Maximum gap near the Fermi level and maximum atomic spin moment of point defects in crystals that contain nitrogen

We calculate the maximum gap near the Fermi level and maximum atomic spin moment of 7 point defects in crystals that contain nitrogen with RPBE, using GPAW, and collect the results in the table below. All structures come from a prior relaxation with PBE.

\begin{tabular}{lrrrr}
\hline
crystal & crystal structure & defect & max. gap near the Fermi level (eV) & max. spin moment of an atom (μB) \\
\hline
Si2PbN4 & I-42d & In-doped, cell of 28 atoms & 0.968 & 0.032 \\
Ge3N4 & I-43d & F interstitial, cell of 29 atoms & 1.430 & 0.050 \\
Si5GeN8 & I-4 & Sb-doped, cell of 28 atoms & 1.177 & 0.155 \\
HfSi2N4 & Cc & C-doped, cell of 28 atoms & 1.013 & 0.191 \\
Li16Nb2N8O & R-3 & S-doped, cell of 27 atoms & 2.480 & 0.274 \\
NaNO3 & R-3c & Hg-doped, cell of 40 atoms & 1.434 & 0.341 \\
Si3Ge3N8 & P-6 & Si vacancy, cell of 27 atoms & 2.118 & 0.356 \\
\hline
\end{tabular}

The table places S-doped Li16Nb2N8O at one end of the maximum gap near the Fermi level range, with 2.480 eV, and In-doped Si2PbN4 at the other, with 0.968 eV. Crystals with a larger maximum atomic spin moment mostly have a larger maximum gap near the Fermi level as well. One departure is seen for C-doped HfSi2N4, whose maximum atomic spin moment of 0.191 μB is larger than the 0.050 μB of the F interstitial in Ge3N4, while its maximum gap near the Fermi level of 1.013 eV is smaller than the 1.430 eV of the F interstitial in Ge3N4.